### Crystals that contain hafnium, volume per atom and density of states near the Fermi level

I calculated the volume per atom and density of states near the Fermi level of 13 crystals that contain hafnium with optB86b-vdW in VASP, and the table below lists the results. Unlike the other columns, the mean atomic mass is not computed but read off the formula.

| crystal | structure | volume per atom (Å³) | mean atomic mass (u) | DOS within 0.2 eV of the Fermi level (states/eV per atom) |
|---|---|---|---|---|
| HfTeSe | P3m1 | 27.40 | 128 | 0.19 |
| Hf2Ag | I4/mmm | 20.18 | 155 | 0.42 |
| Zr3HfSi2Ge2 | Pm | 18.08 | 82 | 0.23 |
| HfNbSi2 | P4/mmm | 17.92 | 82 | 0.63 |
| HfTiGe2 | Cmmm | 17.45 | 93 | 0.47 |
| HfMoGe | I4mm | 17.10 | 116 | 0.43 |
| HfTiSi2 | Cmmm | 15.99 | 71 | 0.51 |
| Hf5NbC3 | P31m | 15.78 | 113 | 0.81 |
| HfTiSi4 | F222 | 15.19 | 56 | 0.35 |
| ZrHfC2 | R-3m | 12.68 | 73 | 0.15 |
| ZrHfCN | P2/m | 12.23 | 74 | 0.26 |
| HfTiC2 | Cmmm | 11.84 | 63 | 0.25 |
| HfTi2TaN4 | Pmm2 | 10.32 | 64 | 0.44 |

The volume per atom of HfTeSe, 27.40 Å³, is the largest volume per atom here, while that of HfTi2TaN4, 10.32 Å³, is the smallest volume per atom. Where the volume per atom is larger, the mean atomic mass is usually higher too. The rule is not strict.

Zr3HfSi2Ge2 and HfMoGe do not fit the trend: volume per atom 18.08 Å³ against 17.10 Å³, yet mean atomic mass 82 u against 116 u, so the mean atomic mass of Zr3HfSi2Ge2 is lower. HfNbSi2 and Hf5NbC3 likewise do not fit. I get a larger volume per atom for HfNbSi2 (17.92 Å³) than for Hf5NbC3 (15.78 Å³), and still the mean atomic mass of HfNbSi2 (82 u) is lower than that of Hf5NbC3 (113 u). Averaged over the 4 crystals that contain carbon, the volume per atom is 13.13 Å³. For the rest it is 17.74 Å³. The volume per atom hardly separates HfTiSi2 from Hf5NbC3 (15.99 Å³ against 15.78 Å³), while the mean atomic mass does: 71 u against 113 u. A caveat: calculations of this kind don't show which of these crystals can be made, and a few exist only in theory.